## Density of states near the Fermi level, maximum atomic spin moment and work function of films with (110) faces

The density of states near the Fermi level, maximum atomic spin moment and work function of 7 films with (110) faces are collected here. Each value is the result of a calculation with WC in SIESTA. The structures were relaxed with a different method, PBE, before these calculations.

```
crystal        crystal structure   film  DOS within 0.2 eV of the Fermi level (states/eV per atom)  max. spin moment of an atom (μB)  work function (eV)
Fe2NiPt(110)                Pmmm  8.6 Å                                                        0.9                             3.000                4.83
ScTaCo2(110)              P4/mmm  8.7 Å                                                        0.7                             0.629                3.46
ZnFeNiSn(110)               P4mm  8.6 Å                                                        0.6                             2.771                4.22
Co2PdPt(110)                Pmmm  6.5 Å                                                        1.2                             2.033                5.15
FeCo(110)              CsCl type  6.0 Å                                                        0.8                             2.904                4.72
MnNi2Sn(110)             Heusler  8.6 Å                                                        0.6                             4.113                4.30
MnAlNiPd(110)               P4mm  8.3 Å                                                        0.5                             4.216                4.52
```

The density of states near the Fermi level mostly follows the work function. A larger work function usually comes with a higher density of states near the Fermi level. Not every crystal fits. MnAlNiPd(110) has the larger work function (4.52 eV, against 3.46 eV for ScTaCo2(110)) but the lower density of states near the Fermi level (0.5 states/eV per atom, against 0.7 states/eV per atom). Co2PdPt(110) has the largest work function in the table, 5.15 eV. The smallest work function belongs to ScTaCo2(110), at 3.46 eV.